### Calculated formation energy and density for crystals that contain lanthanum

Using SIESTA and vdW-DF-cx, I worked out the formation energy and density of 14 crystals that contain lanthanum. The results are gathered in the table.

```
crystal                    formation energy (eV/atom)  density (g/cm³)
LaAuO3 (cubic perovskite)                     −1.5709              9.0
LaSbO3 (R3m)                                  −2.3713              5.0
K3LaBr6 (Fm-3m)                               −2.0704              2.9
LaLuO3 (I4/mcm)                               −3.6993              8.3
La2ScAlO6 (R-3)                               −3.7847              6.2
LaY3I4O4 (I4mm)                               −3.0981              5.7
LaMgTlMoO6 (F-43m)                            −2.5944              7.4
La2AlInO6 (R-3)                               −3.1861              6.8
K3LaI6 (Fm-3m)                                −1.7656              3.3
LaYAl2O6 (R32)                                −3.6645              5.9
La4Al12CuAgAu2 (I4mm)                         −0.5507              5.8
LaIn3 (Cu3Au type)                            −0.5033              7.6
LiLa4CuO8 (Cmmm)                              −3.0271              6.9
Ba2LaRuO6 (R-3)                               −2.6715              6.5
```

I looked for a link between the formation energy and the density in these crystals and did not find a clear one.